### Maximum atomic spin moment and density of states near the Fermi level in films with (001) faces

This table reports calculated maximum atomic spin moment and density of states near the Fermi level for 13 films with (001) faces. The calculations used r2SCAN in VASP 6.6.1. The crystal structures had been relaxed beforehand with PBEsol.

```
crystal       crystal structure                    film  max. spin moment of an atom (μB)  DOS within 0.2 eV of the Fermi level (states/eV per atom)
TiAu2(001)               I4/mmm                   8.5 Å                             0.537                                                       1.01
NiCu(001)                  C2/m                   7.7 Å                             0.580                                                       0.97
NiPd(001)                  C2/m                  13.0 Å                             0.958                                                       0.98
CoRu3(001)                 C2/m                  13.7 Å                             1.670                                                       1.06
Fe2MoB4(001)               Immm                   6.3 Å                             2.140                                                       0.33
CoRh(001)                  C2/m                   8.6 Å                             2.162                                                       0.94
FeGe(001)                 P2_13                   9.2 Å                             2.492                                                       0.68
Fe2As(001)               P4/nmm                   5.8 Å                             2.734                                                       0.87
FeNi2Ru(001)                  –  8 Å, Ru at the surface                             2.930                                                       0.86
MnFe2(001)               I4/mmm                   5.3 Å                             3.010                                                       0.70
MnAlGe(001)              P4/nmm                  17.5 Å                             3.081                                                       0.47
FeNi(001)                  C2/m                   4.3 Å                             3.094                                                       0.81
MnAu2(001)               I4/mmm                   4.3 Å                             4.295                                                       0.28
```

The maximum atomic spin moment ranges from 0.537 μB for TiAu2(001) to 4.295 μB for MnAu2(001). Across the table, maximum atomic spin moment and density of states near the Fermi level tend to run in opposite directions: crystals with a larger maximum atomic spin moment mostly have a lower density of states near the Fermi level.

FeNi2Ru(001) and Fe2MoB4(001) run counter to this trend. The maximum atomic spin moment is 2.930 μB for FeNi2Ru(001) and 2.140 μB for Fe2MoB4(001), whereas the density of states near the Fermi level is 0.86 states/eV per atom and 0.33 states/eV per atom, so that the density of states near the Fermi level of FeNi2Ru(001) is higher despite its larger maximum atomic spin moment. Separating the 3 crystals that contain manganese from the others gives mean maximum atomic spin moment values of 3.462 μB and 1.930 μB, respectively.